The net spin moment per atom, density of states near the Fermi level and degree of spin polarisation near the Fermi level below are computed values. We got them with LDA in CP2K 2026.2, for 10 crystals of four elements. The geometries here were relaxed with PBE first. These calculations used them as they were.

| crystal | net moment per atom (μB) | DOS within 0.2 eV of the Fermi level (states/eV per atom) | degree of spin polarisation (%) |
|---|---|---|---|
| Mn3Ni3BiP2 (P-6) | 1.0 | 0.76 | 14.86 |
| Mn6AlGaC2 (Fm-3m) | 0.9 | 0.99 | 31.00 |
| LaMnCuGe2 (I-4m2) | 0.7 | 0.49 | 31.57 |
| Y2MnFeO6 (Fm-3m) | 0.7 | 0.24 | 97.12 |
| ZnNiIN (R3m) | 0.4 | 0.54 | 29.97 |
| La2TiFeO6 (P4/mmm) | 0.3 | 0.30 | 41.02 |
| Sc3V3Tl2C2 (P-4m2) | 0.3 | 0.62 | 9.79 |
| Ca2VAsO6 (I4/m) | 0.2 | 0.44 | 91.13 |
| GaInCuO4 (R3m) | 0.1 | 0.23 | 94.58 |
| MnAlNiSi (F-43m) | 0.1 | 0.59 | 29.92 |

Now compare the density of states near the Fermi level with the degree of spin polarisation near the Fermi level. A higher density of states near the Fermi level mostly comes with a lower degree of spin polarisation near the Fermi level. Here's an exception. The density of states near the Fermi level of Mn6AlGaC2, 0.99 states/eV per atom, is higher than the 0.62 states/eV per atom of Sc3V3Tl2C2. Even so, the degree of spin polarisation near the Fermi level of Mn6AlGaC2 is higher: 31.00 %, where Sc3V3Tl2C2 has 9.79 %. Mean degree of spin polarisation near the Fermi level: 80.96 % for the 4 crystals that contain oxygen, 24.52 % for the others.